## Mean nearest-neighbour distance and surface energy in a set of films with (100) faces that contain sulfur

The mean nearest-neighbour distance and surface energy tabulated here were calculated for 9 films with (100) faces that contain sulfur. The calculations used PET-OMat-S+D3(BJ) and were run in UPET 0.3.1.

| crystal | crystal structure | film | mean nearest-neighbour distance (Å) | surface energy (J/m²) |
|---|---|---|---|---|
| RuS2(100) | Pnnm | 6.8 Å | 2.1936 | 1.98 |
| Zn2SeS(100) | Pmn2_1 | 5.8 Å | 2.3213 | 0.57 |
| AgAuS(100) | Cmcm | 4.5 Å | 2.3574 | 0.47 |
| ZnCd2S3(100) | C2 | 6.0 Å | 2.3586 | 0.61 |
| ZnCd2SeS2(100) | Imm2 | 6.1 Å | 2.3972 | 0.57 |
| ZnHg2TeS2(100) | Imm2 | 4.3 Å | 2.4065 | 0.31 |
| Ag2S(100) | Cmcm | 9.3 Å | 2.4532 | 0.56 |
| CdHgS2(100) | Pca2_1 | 7.2 Å | 2.4730 | 0.39 |
| MgCd4TeS4(100) | I-4m2 | 4.3 Å | 2.4795 | 0.46 |

As a rule, though not without exceptions, the crystals with a larger mean nearest-neighbour distance are those with a lower surface energy. ZnCd2SeS2(100) and AgAuS(100) illustrate an exception: the mean nearest-neighbour distance of ZnCd2SeS2(100) (2.3972 Å) is larger than that of AgAuS(100) (2.3574 Å), but the surface energy of ZnCd2SeS2(100) (0.57 J/m²) is higher than that of AgAuS(100) (0.47 J/m²).

Another exception is found in MgCd4TeS4(100) and ZnHg2TeS2(100). Although MgCd4TeS4(100) has the larger mean nearest-neighbour distance, at 2.4795 Å compared with 2.4065 Å, its surface energy is higher, being 0.46 J/m² against 0.31 J/m² for ZnHg2TeS2(100). The surface energy ranges from 0.31 J/m² for ZnHg2TeS2(100) up to 1.98 J/m² for RuS2(100).